Crystals of space group P6_3/mmc: mean nearest-neighbour distance and formation energy

The table below lists mean nearest-neighbour distance and formation energy for 8 crystals of space group P6_3/mmc, calculated with PBEsol+D3 in SIESTA.

| crystal | mean nearest-neighbour distance (Å) | formation energy (eV/atom) |
|---|---|---|
| AlAgO2 | 1.9600 | -2.1871 |
| AlAuO2 | 1.9636 | -2.0133 |
| Na2CO3 | 1.6860 | -1.8590 |
| Zn2In2O5 | 2.0147 | -1.6584 |
| GaAgO2 | 2.0184 | -1.4530 |
| NaAgCO3 | 1.6825 | -1.2784 |
| Ag2CO3 | 1.6963 | -0.6629 |
| InSe | 2.6578 | -0.5208 |

InSe has the highest formation energy here, at -0.5208 eV/atom, and AlAgO2 the lowest, at -2.1871 eV/atom. Across these crystals, the mean nearest-neighbour distance does not follow the formation energy in any obvious way.